Computed surface energy, ionisation energy, minimum direct gap and electron affinity across films that contain potassium

Below are 7 films that contain potassium with their surface energy, ionisation energy, minimum direct gap and electron affinity. All values were calculated in GPAW 26.7.0 at the PBEsol level.

```
crystal,crystal structure,film,surface energy (J/m²),ionisation energy (eV),minimum direct gap (eV),electron affinity (eV)
K5Br2Cl3(100),Immm,4.5 Å,0.2,5.95,4.433,1.512
KInTe2(101),I4/mcm,8.3 Å,0.4,4.72,1.430,3.426
KSr2AsI2(11-20),P-6m2,4.5 Å,0.3,3.54,1.251,2.323
K4ZnAsP(11-20),R3m,8.5 Å,0.3,2.87,0.327,2.547
K2PtH4(100),I4/mmm,11.4 Å,0.2,4.93,2.596,2.416
KF(110),rock salt,20.6 Å,0.4,5.64,4.826,0.816
KH(110),rock salt,11.9 Å,0.3,3.41,2.975,0.810
```

In crystals whose minimum direct gap is larger, the electron affinity is mostly smaller. K5Br2Cl3(100) goes against this: its minimum direct gap is larger than that of KH(110) (4.433 eV against 2.975 eV), yet its electron affinity of 1.512 eV is larger than the 0.810 eV of KH(110). KInTe2(101) has the largest electron affinity, at 3.426 eV. KH(110) has the smallest, at 0.810 eV.